**Table of net spin moment per atom, Fermi velocity and degree of spin polarisation near the Fermi level for crystals that contain iron**

We calculate the net spin moment per atom, Fermi velocity and degree of spin polarisation near the Fermi level of 8 crystals that contain iron with PBEsol in ABINIT 10.8.3, and the table below gives the results. These calculations start from structures that we relax beforehand with PBE. The mean atomic mass does not come from the calculations: it follows from the formula.

```
crystal      structure  net moment per atom (μB)  mean Fermi velocity (×10⁵ m/s)  mean atomic mass (u)  degree of spin polarisation (%)
FeNiB2            Amm2                     0.276                             3.2                  34.0                                7
Fe3Si            Fm-3m                     1.242                             2.5                  48.9                                8
MnFe         CsCl type                     1.562                             3.0                  55.4                               48
FeNi            P4/mmm                     1.653                             4.8                  57.3                               50
FeCo         CsCl type                     2.254                             3.5                  57.4                               58
TiFeSn    half-Heusler                     0.464                             2.0                  74.1                                6
ZnFeNiSn          P4mm                     0.623                             2.9                  74.7                               53
FePd         CsCl type                     1.711                             2.7                  81.1                               85
```

FeCo has the largest net spin moment per atom in the table, 2.254 μB, and FeNiB2 has the smallest net spin moment per atom, 0.276 μB. The net spin moment per atom tends to rise with the degree of spin polarisation near the Fermi level: where the degree of spin polarisation near the Fermi level is higher, the net spin moment per atom is mostly larger too. The tendency does not hold for ZnFeNiSn and MnFe. Although ZnFeNiSn has the higher degree of spin polarisation near the Fermi level of the two, 53 % against 48 %, its net spin moment per atom of 0.623 μB is smaller than the 1.562 μB of MnFe. The 3 crystals that contain nickel have a mean net spin moment per atom of 0.851 μB, the others one of 1.447 μB.